Here you will find calculated values of the defect formation energy and maximum shift of a host atom for 13 point defects in crystals that contain tellurium. The calculations were done with MACE-MPA-0 in MACE.

```
crystal,crystal structure,defect,defect formation energy (eV),max. shift of a host atom (Å)
Sc4Te3Se3,–,"Se-on-Te antisite (3-fold site), sheet, cell of 20 atoms",-0.699,0.1
GeTe,rock salt,"Te-on-Ge antisite, cell of 32 atoms",0.800,0.1
SiBiTe3,–,"Te-on-Bi antisite, sheet, cell of 30 atoms",1.082,0.1
Zn4HgTe5,R3m,"Hg-on-Zn antisite (site 1 of 4), cell of 30 atoms",0.677,0.2
MgZn2Te3,Cm,"Mg vacancy (site 1 of 2), cell of 35 atoms",2.780,0.2
Cd8Te6SeS,Pmm2,"Cd vacancy (next to 1 Se and 3 Te), cell of 31 atoms",1.511,0.3
HfTeS,–,"Te vacancy, sheet, cell of 35 atoms",1.597,0.3
GeSb2Te3Se,–,"Sb vacancy (next to 3 Se and 3 Te), sheet, cell of 27 atoms",0.600,0.3
PbTe,rock salt,"Pb interstitial, cell of 33 atoms",2.442,0.4
PdPtTe2Se2,Pm,"Pt vacancy, cell of 23 atoms",1.705,0.5
GeSb2Te4,R-3m,"Te interstitial, cell of 29 atoms",1.199,1.0
ScGeSbTe4,–,"Te-on-Sb antisite, sheet, cell of 28 atoms",-0.700,1.6
Zn3Hg3Te2Se3S,P31m,"Se vacancy, cell of 35 atoms",1.288,2.3
```

There is no clear connection between the defect formation energy and the maximum shift of a host atom among these crystals. The Se-on-Te antisite in Sc4Te3Se3 and the Te-on-Sb antisite in ScGeSbTe4 are a useful pair to compare. Their defect formation energy is nearly equal, -0.699 eV and -0.700 eV, while the maximum shift of a host atom differs clearly, 0.1 Å and 1.6 Å.